I calculated the density of states near the Fermi level, density and volume per atom of 7 crystals of two elements with PBEsol in the unnamed plane-wave code, and the table below lists the results.

| crystal | structure | DOS within 0.2 eV of the Fermi level (states/eV per atom) | density (g/cm³) | volume per atom (Å³) |
|---|---|---|---|---|
| Nb2Ni | I4/mcm | 1.18 | 8.9 | 15.2 |
| ReW | CsCl type | 0.86 | 20.3 | 15.2 |
| NbMo | Cmme | 0.64 | 9.6 | 16.3 |
| La3Si7 | Cmmm | 0.51 | 4.8 | 21.1 |
| Al3Au | P6_3/mmc | 0.45 | 6.6 | 17.6 |
| AgAu5 | R32 | 0.31 | 17.8 | 17.0 |
| LiIn | CsCl type | 0.29 | 5.4 | 18.7 |

I get the lowest density for La3Si7 (4.8 g/cm³) and the highest density for ReW (20.3 g/cm³). On the whole the density falls as the volume per atom rises, with some exceptions. Compare AgAu5 and Nb2Ni. The volume per atom of AgAu5 is larger (17.0 Å³ against 15.2 Å³), and still its density is higher (17.8 g/cm³ against 8.9 g/cm³). Why is AgAu5 denser than Nb2Ni despite the larger volume per atom? Its mean atomic mass is higher: 182.12 u compared with 81.50 u. That accounts for it.